# A table of minimum optical phonon frequency and density for crystals that contain oxygen

The following table collects minimum optical phonon frequency and density for 12 crystals that contain oxygen. These are calculated values, obtained with r2SCAN using the unnamed code. Unlike the other columns, the mean atomic mass does not come from the calculations but from the formula of each crystal.

| crystal | structure | min. optical phonon at Γ (cm⁻¹) | mean atomic mass (u) | density (g/cm³) |
|---|---|---|---|---|
| MgPb3O4 | P4/mmm | -353.3 | 89 | 8.327 |
| BaSr2Hf3O9 | P-3m1 | -110.8 | 66 | 7.749 |
| In2O | Pn-3m | -85.7 | 82 | 6.429 |
| HfTiPb2O6 | Amm2 | -50.7 | 74 | 9.041 |
| ReMoO6 | P4mm | -30.6 | 47 | 5.827 |
| LaTa3O9 | Pnma | 14.8 | 64 | 8.644 |
| K2TaBiO6 | Fm-3m | 95.2 | 56 | 6.941 |
| LiH2ClO | Cmcm | 95.2 | 12 | 1.813 |
| Zr4HfO10 | I4/m | 113.9 | 47 | 7.114 |
| ZrHfGe2O8 | I-4 | 155.6 | 45 | 7.221 |
| LiAlO2 | I4_1/amd | 187.0 | 16 | 3.528 |
| Li2PNO2 | Cmc2_1 | 202.7 | 15 | 2.645 |

If we compare the minimum optical phonon frequency with the mean atomic mass, we see a general tendency for a higher minimum optical phonon frequency to come with a lower mean atomic mass. The tendency is not without exceptions. Compare ZrHfGe2O8 with LiH2ClO: the minimum optical phonon frequency of ZrHfGe2O8, 155.6 cm⁻¹, is higher than the 95.2 cm⁻¹ of LiH2ClO, and yet the mean atomic mass of ZrHfGe2O8, 45 u, is higher than that of LiH2ClO, 12 u. The mean minimum optical phonon frequency is 161.6 cm⁻¹ for the 3 crystals that contain lithium, and -28.0 cm⁻¹ for those that do not. When reading the phonon frequencies in the table, keep in mind that a negative number marks an imaginary frequency. A structure with an imaginary frequency is not stable in that form.